Here we have 9 crystals of space group P4/mbm, and the table gives their lattice parameter a, minimum direct gap and minimum optical phonon frequency as we calculate them with PBE in VASP 6.6.1. We don't compute the mean atomic mass. It follows directly from the chemical formula.

| crystal | a (Å) | minimum direct gap (eV) | mean atomic mass (u) | min. optical phonon at Γ (cm⁻¹) |
|---|---|---|---|---|
| LiTaO3 | 5.43 | 2.74 | 47 | -208.26 |
| Sr2TiSnO6 | 5.65 | 1.97 | 44 | -159.98 |
| RbTlF4 | 5.96 | 2.76 | 61 | -84.31 |
| Sr2ZrSnO6 | 5.80 | 2.74 | 48 | -76.90 |
| Sr2HfSnO6 | 5.78 | 2.70 | 57 | -72.04 |
| K3TiF7 | 8.04 | 3.19 | 27 | -65.36 |
| RbScF4 | 5.61 | 6.05 | 34 | -58.12 |
| KSrBr3 | 8.16 | 3.97 | 73 | -34.20 |
| RbAlF4 | 5.22 | 7.01 | 31 | 38.25 |

Minimum direct gap and minimum optical phonon frequency tend to move together here: a larger minimum direct gap usually comes with a higher minimum optical phonon frequency. One exception shows up with RbTlF4 and Sr2HfSnO6: RbTlF4 has the larger minimum direct gap (2.76 eV against 2.70 eV), and still its minimum optical phonon frequency is lower, -84.31 cm⁻¹ against -72.04 cm⁻¹. The 4 crystals that contain oxygen have a mean minimum optical phonon frequency of -129.29 cm⁻¹, and the others have one of -40.75 cm⁻¹. When a phonon frequency in the table shows up negative, read it as imaginary. An imaginary frequency means the crystal does not stay stable in this form.